Calculated surface energy and mean nearest-neighbour distance of films that contain manganese

Below are calculated values of surface energy and mean nearest-neighbour distance for 13 films that contain manganese. The calculations used MACE-MPA-0 in MACE 0.3.16.

| crystal | crystal structure | film | surface energy (J/m²) | mean nearest-neighbour distance (Å) |
|---|---|---|---|---|
| MnFeNiPt(11-20) | R3m | 8.0 Å | 2.05 | 2.4860 |
| MnGaFeBi(100) | Pmn2_1 | 4.1 Å | 0.66 | 2.5322 |
| MnCoPd2(110) | Pmmm | 6.7 Å | 1.49 | 2.6132 |
| MnSi(001) | P2_13 | 9.0 Å | 1.97 | 2.3434 |
| Mn2Fe3(001) | C2/m | 8.8 Å | 2.67 | 2.4472 |
| MnBi(11-20) | NiAs type | 6.5 Å | 0.83 | 2.8367 |
| VMnB8(110) | P2/m | 7.4 Å | 2.23 | 1.7836 |
| MnInNi2(110) | Heusler | 6.4 Å | 1.26 | 2.5491 |
| TiMnGa2(110) | Pmmm | 6.6 Å | 1.28 | 2.6590 |
| MnFeCo2(010) | Imm2 | 4.0 Å | 2.04 | 2.3910 |
| MnFe3NiPt(110) | P4mm | 7.2 Å | 2.27 | 2.4807 |
| MnCoP(010) | Pnma | 6.8 Å | 1.90 | 2.2550 |
| MnAlGe(100) | P4/nmm | 3.8 Å | 1.31 | 2.5011 |

In this table, the surface energy tends to be lower where the mean nearest-neighbour distance is larger. Compare MnFe3NiPt(110) with MnCoP(010). The mean nearest-neighbour distance of MnFe3NiPt(110) is larger, at 2.4807 Å versus 2.2550 Å. Its surface energy, at 2.27 J/m² versus 1.90 J/m², is higher all the same. The largest mean nearest-neighbour distance here is 2.8367 Å, for MnBi(11-20). The smallest is 1.7836 Å, for VMnB8(110).